### Volume per atom, minimum optical phonon frequency and density of crystals that contain phosphorus

For this report, 11 crystals that contain phosphorus were studied. Their volume per atom, minimum optical phonon frequency and density, as calculated with SevenNet-0 in SevenNet 0.13.0, are shown in the table.

```
crystal           volume per atom (Å³)  min. optical phonon at Γ (cm⁻¹)  density (g/cm³)
Li2Fe2AsP (P4mm)                 14.48                              149             4.42
CuPTe2 (P-4m2)                   26.21                               50             5.54
GaIn4As4P (Imm2)                 27.64                               39             5.17
Ga8Sb3As2P3 (Pm)                 24.49                               51             4.94
Ga3SbAsP (Imm2)                  24.37                               62             4.96
SiP2O7 (P6_3/m)                  11.99                               89             2.80
Al6PN5 (Cm)                      11.96                              129             3.04
In5AsP4 (Imm2)                   26.91                               55             4.77
TaWMo2P4 (Cm)                    14.89                               39             9.49
Ga2In5As6P (R3m)                 27.44                               23             5.16
HgRuP2 (R3m)                     21.24                              −29             7.11
```

Li2Fe2AsP has the highest minimum optical phonon frequency in the table (149 cm⁻¹), while the lowest minimum optical phonon frequency belongs to HgRuP2 (−29 cm⁻¹). In most cases, a crystal with a higher minimum optical phonon frequency has a lower density. Li2Fe2AsP departs from this tendency: its minimum optical phonon frequency is higher than that of SiP2O7 (149 cm⁻¹ against 89 cm⁻¹), yet its density is higher (4.42 g/cm³ against 2.80 g/cm³). The same kind of deviation appears for CuPTe2 and Ga2In5As6P. The minimum optical phonon frequency of CuPTe2 is higher (50 cm⁻¹ against 23 cm⁻¹), while its density, 5.54 g/cm³, is higher than the value of 5.16 g/cm³ for Ga2In5As6P.

In the table of phonon frequencies, a negative value stands for an imaginary frequency. An imaginary frequency means that the structure is not stable in this form.